**Calculated elastic constant C13 and elastic constant C12 of crystals that contain scandium**

The table lists the elastic constant C13 and elastic constant C12 of 14 crystals that contain scandium, calculated with SevenNet-0 in SevenNet 0.13.0.

```
crystal     structure  C13 (GPa)  C12 (GPa)
YScAlN3          P3m1        142     159.34
ScInN2         P4/mmm        137      94.55
ScZrC2           R-3m        133     125.78
ScAlO3            R32        121     149.80
ScFeO3            R3c        114     145.56
Sc2InN3         P-3m1        105     123.16
YScInN3          P3m1         90     111.84
ScZnGaC2        P-4m2         84     163.30
Sc2Al2SiC2        R3m         77     111.99
ScZn2Ge        P4/mmm         73      90.36
Sc2Al2GeC2        R3m         70     110.61
ScTe        NiAs type         59      47.82
ScGaAu2S4       P-3m1         52      21.17
Sc2Al2SnC2        R3m         43      94.28
```

ScZnGaC2 has the highest elastic constant C12 in the table (163.30 GPa), ScGaAu2S4 the lowest elastic constant C12 (21.17 GPa). Elastic constant C12 and elastic constant C13 tend to rise together: a higher elastic constant C12 mostly means a higher elastic constant C13. ScZnGaC2 and ScInN2 run against the tendency. ScZnGaC2 has the higher elastic constant C12, 163.30 GPa against 94.55 GPa, yet the lower elastic constant C13, 84 GPa against 137 GPa. Similar elastic constant C12 does not imply similar elastic constant C13: ScInN2 and Sc2Al2SnC2 have 94.55 GPa and 94.28 GPa but 137 GPa and 43 GPa. Down the group, the elastic constant C12 decreases step by step: Sc2Al2SiC2 111.99 GPa, Sc2Al2GeC2 110.61 GPa, Sc2Al2SnC2 94.28 GPa.